This table lists the density and lattice parameter a of 9 crystals of the CsCl type. All values were calculated with PET-OMat-S in UPET.

```json
[
  {"crystal": "RbI", "density (g/cm³)": 3.885, "a (Å)": 4.494},
  {"crystal": "TlBr", "density (g/cm³)": 7.094, "a (Å)": 4.052},
  {"crystal": "CuW", "density (g/cm³)": 14.725, "a (Å)": 3.033},
  {"crystal": "HgO", "density (g/cm³)": 12.925, "a (Å)": 3.030},
  {"crystal": "FeMo", "density (g/cm³)": 9.235, "a (Å)": 3.011},
  {"crystal": "MnMo", "density (g/cm³)": 9.384, "a (Å)": 2.989},
  {"crystal": "NiGe", "density (g/cm³)": 8.314, "a (Å)": 2.971},
  {"crystal": "CdO", "density (g/cm³)": 8.382, "a (Å)": 2.941},
  {"crystal": "ZnO", "density (g/cm³)": 6.885, "a (Å)": 2.697}
]
```

In this set, RbI has the largest lattice parameter a: 4.494 Å. ZnO lies at the other end, with 2.697 Å. Look at the density and lattice parameter a columns side by side. No clear trend appears in this set.